### Effective electron mass, mean nearest-neighbour distance, minimum direct gap and transverse speed of sound of crystals that contain aluminium

Below you'll find the effective electron mass, mean nearest-neighbour distance, minimum direct gap and transverse speed of sound of 10 crystals that contain aluminium. Everything was calculated in VASP at the r2SCAN level.

```
crystal             electron mass (mₑ)  mean nearest-neighbour distance (Å)  minimum direct gap (eV)  transverse speed of sound (km/s)
Al2AgAsSe2 (I-4m2)                0.19                                2.466                     1.41                               2.3
Al4SbAsP2 (P-42m)                 0.24                                2.441                     0.89                               3.7
AlN (rock salt)                   0.40                                2.017                     6.62                               7.7
AlGa2As3 (I-4m2)                  0.08                                2.455                     1.36                               3.1
AlInO3 (R3c)                      0.31                                1.930                     3.10                               4.2
LaAlPbO4 (I4mm)                   0.55                                2.101                     2.77                               2.6
Al2PN (P-4m2)                     0.34                                2.061                     2.15                               5.1
AlF3 (R-3c)                       0.55                                1.801                     9.10                               4.7
AlGaCu2O4 (P-3m1)                 0.56                                1.882                     2.61                               3.6
AlGa4As5 (I-4)                    0.07                                2.454                     1.28                               3.1
```

Transverse speed of sound and mean nearest-neighbour distance mostly pull in opposite directions in this table. Al2PN and AlGaCu2O4 don't follow the trend. The transverse speed of sound of Al2PN is 5.1 km/s, that of AlGaCu2O4 3.6 km/s, yet Al2PN has the larger mean nearest-neighbour distance: 2.061 Å against 1.882 Å.

Compare AlN with AlF3 as well: AlN has a higher transverse speed of sound, 7.7 km/s against 4.7 km/s, and still its mean nearest-neighbour distance of 2.017 Å is larger than the 1.801 Å we get for AlF3. Of the crystals listed, 4 contain arsenic. Their transverse speed of sound averages 3.0 km/s, against 4.7 km/s for the remaining ones. Of all the crystals listed, AlN comes out with the highest transverse speed of sound, 7.7 km/s, while Al2AgAsSe2 has the lowest, 2.3 km/s.